The following table lists 13 crystals that contain iron together with their net spin moment per atom and band gap, values that were obtained from HSEsol calculations carried out in VASP 6.6.1. The crystal structures used in these calculations had previously been relaxed with PBEsol. It should be kept in mind that the mean atomic mass is determined by the formula and is not an outcome of the calculations.

<table>
<tr><th>crystal</th><th>structure</th><th>mean atomic mass (u)</th><th>net moment per atom (μB)</th><th>band gap (eV)</th></tr>
<tr><td>NaFeO2</td><td>P4_12_12</td><td>28</td><td>0.00</td><td>4.46</td></tr>
<tr><td>BiFeO3</td><td>R3c</td><td>63</td><td>0.00</td><td>3.11</td></tr>
<tr><td>FeAg2SnS4</td><td>Fmm2</td><td>65</td><td>0.00</td><td>1.36</td></tr>
<tr><td>NaFeSe2</td><td>P4_12_12</td><td>59</td><td>0.00</td><td>1.78</td></tr>
<tr><td>FeF2</td><td>rutile</td><td>31</td><td>0.00</td><td>3.52</td></tr>
<tr><td>FeCN2</td><td>P-6m2</td><td>24</td><td>0.00</td><td>0.00</td></tr>
<tr><td>Ti2AlFeO6</td><td>R-3</td><td>27</td><td>0.30</td><td>0.95</td></tr>
<tr><td>LiFeS2O8</td><td>C2/m</td><td>21</td><td>0.42</td><td>3.04</td></tr>
<tr><td>AlFeBi2O6</td><td>R-3</td><td>60</td><td>0.50</td><td>2.88</td></tr>
<tr><td>Sr2MnFeO6</td><td>P4/mmm</td><td>38</td><td>0.70</td><td>0.00</td></tr>
<tr><td>LaFe3B4O12</td><td>R32</td><td>27</td><td>0.75</td><td>3.36</td></tr>
<tr><td>BaFeO3</td><td>cubic perovskite</td><td>48</td><td>0.80</td><td>0.00</td></tr>
<tr><td>FeF3</td><td>ReO3 type</td><td>28</td><td>1.25</td><td>3.41</td></tr>
</table>

For the crystals considered here, knowing the band gap says little about the net spin moment per atom, as no consistent relation between them can be seen.